Densities of states near the Fermi level in crystals of three elements

Here we look at 14 crystals of three elements. The table shows their densities of states near the Fermi level. We calculated these values with rVV10, using VASP. All structures had been relaxed in advance. That relaxation used PBEsol, a different method. Note the mean atomic mass in the table. It depends only on the formula and is not a calculation result.

```json
[
  {"crystal": "Au3PtSn4", "structure": "P2/m", "DOS within 0.2 eV of the Fermi level (states/eV per atom)": 0.345, "mean atomic mass (u)": 157.60},
  {"crystal": "Ag3PtSn4", "structure": "P2/m", "DOS within 0.2 eV of the Fermi level (states/eV per atom)": 0.369, "mean atomic mass (u)": 124.19},
  {"crystal": "Pt2SiGe", "structure": "Pmc2_1", "DOS within 0.2 eV of the Fermi level (states/eV per atom)": 0.236, "mean atomic mass (u)": 122.72},
  {"crystal": "LuYAg6", "structure": "R-3m", "DOS within 0.2 eV of the Fermi level (states/eV per atom)": 0.551, "mean atomic mass (u)": 113.89},
  {"crystal": "Cu3PtSn4", "structure": "P2/m", "DOS within 0.2 eV of the Fermi level (states/eV per atom)": 0.335, "mean atomic mass (u)": 107.57},
  {"crystal": "MgAuPd6", "structure": "P4/mmm", "DOS within 0.2 eV of the Fermi level (states/eV per atom)": 1.018, "mean atomic mass (u)": 107.47},
  {"crystal": "TaSiAs", "structure": "P4/nmm", "DOS within 0.2 eV of the Fermi level (states/eV per atom)": 0.254, "mean atomic mass (u)": 94.65},
  {"crystal": "Li3PtSn4", "structure": "P2/m", "DOS within 0.2 eV of the Fermi level (states/eV per atom)": 0.401, "mean atomic mass (u)": 86.34},
  {"crystal": "WSiC2", "structure": "P3m1", "DOS within 0.2 eV of the Fermi level (states/eV per atom)": 0.394, "mean atomic mass (u)": 58.99},
  {"crystal": "Al3InCu2", "structure": "Fmm2", "DOS within 0.2 eV of the Fermi level (states/eV per atom)": 0.352, "mean atomic mass (u)": 53.81},
  {"crystal": "ZrTiSi4", "structure": "Amm2", "DOS within 0.2 eV of the Fermi level (states/eV per atom)": 0.230, "mean atomic mass (u)": 41.91},
  {"crystal": "CoNiSi4", "structure": "P4/mmm", "DOS within 0.2 eV of the Fermi level (states/eV per atom)": 0.189, "mean atomic mass (u)": 38.33},
  {"crystal": "TiAl6Ni", "structure": "C2/m", "DOS within 0.2 eV of the Fermi level (states/eV per atom)": 0.419, "mean atomic mass (u)": 33.56},
  {"crystal": "Ti4CN3", "structure": "Pm-3m", "DOS within 0.2 eV of the Fermi level (states/eV per atom)": 0.373, "mean atomic mass (u)": 30.69}
]
```

- The density of states near the Fermi level is highest for MgAuPd6. Its value is 1.018 states/eV per atom. The density of states near the Fermi level is lowest for CoNiSi4. Its value is 0.189 states/eV per atom.
- Next, compare the density of states near the Fermi level with the mean atomic mass. In this table, the two show no clear relation.
- A similar density of states near the Fermi level does not mean a similar mean atomic mass. Ag3PtSn4 has 0.369 states/eV per atom and Ti4CN3 has 0.373 states/eV per atom. Yet their mean atomic mass values are 124.19 u and 30.69 u.
- Let us compare averages. The 5 crystals that contain silicon have a mean density of states near the Fermi level of 0.261 states/eV per atom. The rest have a mean density of states near the Fermi level of 0.463 states/eV per atom.
- Follow the density of states near the Fermi level along Cu3PtSn4 0.335 states/eV per atom, Ag3PtSn4 0.369 states/eV per atom, Au3PtSn4 0.345 states/eV per atom. It does not move steadily in one direction as the element moves down its group.